## Survey of Poisson's ratio and longitudinal speed of sound across crystals of space group Cmm2

This section reports calculated Poisson's ratio and longitudinal speed of sound for 8 crystals of space group Cmm2. All values come from MACE-MPA-0 calculations carried out in MACE 0.3.16.

| crystal | Poisson's ratio | longitudinal speed of sound (km/s) |
|---|---|---|
| Cu2Ag2SO | 0.4668 | 3.43 |
| Al2In2Sb3N | 0.3676 | 3.78 |
| Ni3Pt5 | 0.3635 | 4.37 |
| TaWMo2 | 0.3369 | 5.82 |
| MnCoF4 | 0.3300 | 5.73 |
| Hf2NbVO8 | 0.3076 | 6.53 |
| Al2In2Sb3As | 0.3070 | 3.99 |
| ScHf2NbO8 | 0.2931 | 6.76 |

The highest Poisson's ratio in the table belongs to Cu2Ag2SO (0.4668). The lowest Poisson's ratio belongs to ScHf2NbO8 (0.2931). Crystals with a higher Poisson's ratio tend, on the whole, to have a lower longitudinal speed of sound. TaWMo2 and Al2In2Sb3As illustrate an exception: the Poisson's ratio of TaWMo2 (0.3369) is higher than that of Al2In2Sb3As (0.3070), but the longitudinal speed of sound of TaWMo2 (5.82 km/s) is higher than that of Al2In2Sb3As (3.99 km/s). Comparing Hf2NbVO8 with Al2In2Sb3As shows that similar Poisson's ratios (0.3076, 0.3070) can coexist with quite different longitudinal speeds of sound (6.53 km/s, 3.99 km/s).